Crystals that contain silicon: density, volume per atom and formation energy

The values in the table are computed ones: the density, volume per atom and formation energy of 10 crystals that contain silicon, from r2SCAN-L runs in VASP.

| crystal | density (g/cm³) | volume per atom (Å³) | formation energy (eV/atom) |
|---|---|---|---|
| NiPtSi2 (Pmc2_1) | 9.40 | 13.692 | -0.48 |
| NiIrSi2 (Pmc2_1) | 9.58 | 13.312 | -0.52 |
| VWSi2C4 (P3m1) | 6.29 | 11.192 | 0.02 |
| Zr2TiSi2 (P4/mbm) | 5.39 | 17.640 | -0.82 |
| Mo2SiGe (Cmmm) | 8.06 | 15.066 | 0.18 |
| Ni2Pd2SiGe (P4mm) | 8.97 | 13.290 | -0.49 |
| Ti2SiGe (Cmmm) | 5.32 | 15.319 | -0.42 |
| HfV2SiC4 (P3m1) | 6.10 | 12.139 | -0.12 |
| WMoSiGe3 (Cm) | 9.81 | 14.836 | 0.01 |
| Pd4SiGe (P4/mmm) | 8.96 | 16.252 | -0.46 |

In this table the volume per atom and the density show no clear relation to each other. Keep in mind that density is simply the mean atomic mass over the volume per atom. If the mass is in u and the volume in Å³, a factor of 1.6605 converts the result to g/cm³.